### Calculated density and mean nearest-neighbour distance of crystals of space group P-31c

The following table gives the density and mean nearest-neighbour distance of 8 crystals of space group P-31c, as calculated with PET-MAD-S 1.6 in UPET.

```
crystal    density (g/cm³)  mean nearest-neighbour distance (Å)
Cd2BiAsS6            4.628                                 2.51
LiGaPdCl6            3.666                                 2.41
CaLiInF6             3.845                                 2.06
BaLiGaF6             4.163                                 1.99
CaLiGaF6             3.526                                 1.95
LiGaPdF6             4.835                                 1.94
CaLiAlF6             2.992                                 1.88
LiGaPdH6             4.042                                 1.78
```

Within this set of crystals, the mean nearest-neighbour distance and the density showed no clear connection. The largest mean nearest-neighbour distance in the table was found for Cd2BiAsS6 (2.51 Å), the smallest for LiGaPdH6 (1.78 Å).